**On the density, volume per atom and formation energy of crystals of space group R3m that contain sulfur**

The table lists the density, volume per atom and formation energy of 11 crystals of space group R3m that contain sulfur, calculated with PBEsol in VASP.

```json
[
  {"crystal": "NaGaTeS", "density (g/cm³)": 3.55, "volume per atom (Å³)": 29.5, "formation energy (eV/atom)": -0.6516},
  {"crystal": "Ga4CdSb4S", "density (g/cm³)": 5.43, "volume per atom (Å³)": 27.8, "formation energy (eV/atom)": -0.2123},
  {"crystal": "InTlSeS", "density (g/cm³)": 7.19, "volume per atom (Å³)": 24.8, "formation energy (eV/atom)": -0.5056},
  {"crystal": "TiSn3Se4S4", "density (g/cm³)": 4.92, "volume per atom (Å³)": 23.8, "formation energy (eV/atom)": -0.5467},
  {"crystal": "Cd2SnPb2S5", "density (g/cm³)": 6.68, "volume per atom (Å³)": 22.8, "formation energy (eV/atom)": -0.5151},
  {"crystal": "Zn3Cd2SeS4", "density (g/cm³)": 4.75, "volume per atom (Å³)": 22.0, "formation energy (eV/atom)": -0.6762},
  {"crystal": "AlAuS2", "density (g/cm³)": 5.55, "volume per atom (Å³)": 21.5, "formation energy (eV/atom)": -0.4537},
  {"crystal": "CdGe3S4", "density (g/cm³)": 4.85, "volume per atom (Å³)": 19.6, "formation energy (eV/atom)": -0.3458},
  {"crystal": "AlCuS2", "density (g/cm³)": 3.52, "volume per atom (Å³)": 18.2, "formation energy (eV/atom)": -0.7341},
  {"crystal": "AlAgS2", "density (g/cm³)": 4.59, "volume per atom (Å³)": 18.0, "formation energy (eV/atom)": -0.7159},
  {"crystal": "Co3Si2SeS", "density (g/cm³)": 6.39, "volume per atom (Å³)": 12.8, "formation energy (eV/atom)": -0.3101}
]
```

A higher formation energy is, for the most part, accompanied by a higher density. The tendency does not hold for Ga4CdSb4S and InTlSeS. Although Ga4CdSb4S has a higher formation energy (−0.2123 eV/atom, compared with −0.5056 eV/atom), its density is lower: 5.43 g/cm³ against 7.19 g/cm³. The tendency also fails for CdGe3S4 and Cd2SnPb2S5. Of the two, CdGe3S4 has the higher formation energy, at −0.3458 eV/atom against −0.5151 eV/atom, while its density (4.85 g/cm³) is lower than that of Cd2SnPb2S5 (6.68 g/cm³). Averaged over the 3 crystals that contain aluminium, the formation energy is −0.6346 eV/atom. Over the remaining crystals it is −0.4704 eV/atom. These calculations leave open whether all the crystals can be made, and a number of them exist only on paper.